### Density, minimum direct gap and mean nearest-neighbour distance of crystals of space group P4/mmm

This table holds density, minimum direct gap and mean nearest-neighbour distance for 9 crystals of space group P4/mmm. The values come from MS2 calculations in VASP. The mean atomic mass is not a calculated result but follows from the formula.

```
crystal,mean atomic mass (u),density (g/cm³),minimum direct gap (eV),mean nearest-neighbour distance (Å)
BaSrSeO,79.98,4.9,2.0,2.9440
Hf2TiPb3O9,78.03,9.8,2.0,2.1615
BaSrHf2O6,67.79,8.0,4.2,2.2265
CaSn2PbO6,58.07,7.3,3.1,2.1824
ScTaSn2O6,55.93,7.0,1.5,2.1302
Sr2HfTiO6,49.76,6.4,2.9,2.1455
Sr2ZrTiO6,41.03,5.2,2.8,2.1515
MgZnO2,30.42,5.3,3.1,2.1198
Ca3BN3,24.72,2.8,0.5,1.9107
```

- Where the mean atomic mass is higher, the mean nearest-neighbour distance is mostly larger as well.
- One exception: ScTaSn2O6 has a higher mean atomic mass than Sr2ZrTiO6 (55.93 u against 41.03 u), while its mean nearest-neighbour distance is smaller (2.1302 Å against 2.1515 Å).
- BaSrSeO has the largest mean nearest-neighbour distance in the table (2.9440 Å), and Ca3BN3 has the smallest (1.9107 Å).